### Calculated distance to the site's neighbours and change in volume per atom of point defects in crystals that contain oxygen

The table that follows reports the distance to the site's neighbours and change in volume per atom of 13 point defects in crystals that contain oxygen, each calculated with PBEsol in the unnamed plane-wave code.

```
crystal,crystal structure,defect,mean distance to neighbours (Å),change in volume (%)
ZrSO,P4/nmm,"Sc-doped, cell of 24 atoms",2.1512,-0.083
Mg2Sc6O,Fm-3m,"Mn-doped, cell of 36 atoms",3.0755,-1.346
TiIrO4,Cmmm,6.25% N,1.9530,0.398
MnSnO3,R3c,"Bi-doped, cell of 40 atoms",2.3234,1.136
LiNbO3,R3c,"Y-doped, cell of 40 atoms",2.2126,2.742
GaAgO2,Pna2_1,"Se-doped, cell of 32 atoms",2.3914,3.723
Sr2Ti2Sb2OF2,I4/mmm,"Sn-doped, cell of 36 atoms",2.8795,0.292
MgSc2GeO6,P2_1/c,"F-doped, cell of 40 atoms",2.2035,2.155
GeO2,P3_121,"H-doped, cell of 27 atoms",1.7774,1.669
ScInSi2O7,C2,"Ga-doped, cell of 33 atoms",1.8276,2.377
GeTe2O6,P2_1/c,4.17% F,2.2181,2.105
TiO2,rutile,6.25% Br,2.4761,9.639
Zn2CuAs2O8,P-1,12.5% N,1.7881,0.119
```

The largest change in volume per atom in the table belongs to TiO2 with 6.25% Br (9.639 %), and the smallest belongs to Mn-doped Mg2Sc6O (-1.346 %). The distance to the site's neighbours does not follow the change in volume per atom in any evident way across this set.